# Effective electron mass, effective hole mass and lattice parameter a of crystals of space group Cc that contain arsenic

This page collects calculated effective electron mass, effective hole mass and lattice parameter a for 7 crystals of space group Cc that contain arsenic. The calculations were carried out in the unnamed plane-wave code at the r2SCAN level.

```
crystal    electron mass (mₑ)  hole mass (mₑ)   a (Å)
In3AsP2                  0.05           0.122  7.3145
ZnSnAsP                  0.06           0.147  8.1414
GaIn2AsP2                0.07           0.161  7.1307
AlGaInAs3                0.07           0.158  7.1157
Ga2InAsP2                0.09           0.191  6.9431
CdSnAsP                  0.03           0.081  8.5368
AgHgAsS3                 0.64           0.995  6.7014
```

Among the listed crystals, the lattice parameter a is largest for CdSnAsP, at 8.5368 Å, and smallest for AgHgAsS3, at 6.7014 Å. Crystals with a larger effective electron mass tend to have a smaller lattice parameter a. This does not hold for every pair. ZnSnAsP has a larger effective electron mass than In3AsP2 (0.06 mₑ against 0.05 mₑ), but a larger lattice parameter a (8.1414 Å against 7.3145 Å). It should be kept in mind that some of these crystals exist only on paper. Calculations of this kind do not establish whether they can be made.